# Values of band gaps for crystals of space group P1

For 16 crystals of space group P1, the table gives the band gaps as calculated with PBEsol in VASP. Only the mean atomic mass is taken directly from the formula.

\begin{tabular}{lrr}
\hline
crystal & band gap (eV) & mean atomic mass (u) \\
\hline
ZrSi2GeO8 & 4.525 & 29 \\
SiGeN2O & 3.744 & 29 \\
Al3InB2N6 & 3.139 & 25 \\
Y2TaNbO8 & 2.713 & 48 \\
TiSi2GeN4O2 & 2.629 & 26 \\
Zn5TeSeS3 & 1.586 & 63 \\
Mg3ZnSi4As8 & 1.054 & 53 \\
ScGa4In3N8 & 1.026 & 49 \\
AlCuS2 & 0.821 & 39 \\
Zn4Cd6Te3SeS6 & 0.742 & 80 \\
ZnCd2HgS4 & 0.738 & 77 \\
Zr3HfS8 & 0.515 & 59 \\
Ge6TeSe3S2 & 0.176 & 72 \\
Mg2In3Cd3 & 0.000 & 91 \\
Ni2PtRuSi2Ge2 & 0.000 & 77 \\
InCuTeS & 0.000 & 85 \\
\hline
\end{tabular}

As a tendency, crystals whose band gap is larger have a lower mean atomic mass. A counterexample is Zn5TeSeS3, whose band gap of 1.586 eV is larger than the 0.821 eV of AlCuS2, while its mean atomic mass, 63 u, is higher than the 39 u found for AlCuS2. A further exception is Zn4Cd6Te3SeS6. Its band gap of 0.742 eV is larger than that of Ge6TeSe3S2 (0.176 eV), yet its mean atomic mass of 80 u is higher than the 72 u of Ge6TeSe3S2. The mean band gap is 3.403 eV for the 4 crystals that contain oxygen and 0.816 eV for all others. Band gaps from PBEsol usually lie below the measured values.